## Films with (101) faces, work function and density of states near the Fermi level

9 films with (101) faces, work function and density of states near the Fermi level. All values calculated with HSE06 in the unnamed plane-wave code. Geometry relaxation was done separately, with r2SCAN.

```
crystal,crystal structure,film,work function (eV),DOS within 0.2 eV of the Fermi level (states/eV per atom)
WMo8(101),I4/mmm,8.9 Å,3.8,0.55
WGe2(101),I4/mmm,12.3 Å,4.9,0.32
TiAu4(101),I4/m,13.5 Å,5.0,0.36
Ni4Mo(101),I4/m,8.9 Å,4.7,0.56
Nb8Ru(101),I4/mmm,9.2 Å,3.6,0.73
Hf3Si2(101),P4/mbm,6.4 Å,3.7,0.64
VO2(101),P4_2/mnm,11.9 Å,5.6,0.10
Al4Ni5Cu(101),P4/mmm,11.3 Å,4.2,0.35
TaMoN(101),P4/nmm,5.7 Å,4.6,0.52
```

Density of states near the Fermi level and work function tend to move in opposite directions: where density of states near the Fermi level is higher, work function is mostly smaller. Compare Ni4Mo(101) and Al4Ni5Cu(101): density of states near the Fermi level 0.56 states/eV per atom against 0.35 states/eV per atom, work function 4.7 eV against 4.2 eV. Here the higher density of states near the Fermi level comes with a work function that is larger. The density of states near the Fermi level of Nb8Ru(101), 0.73 states/eV per atom, is the highest in the table. That of VO2(101), 0.10 states/eV per atom, is the lowest.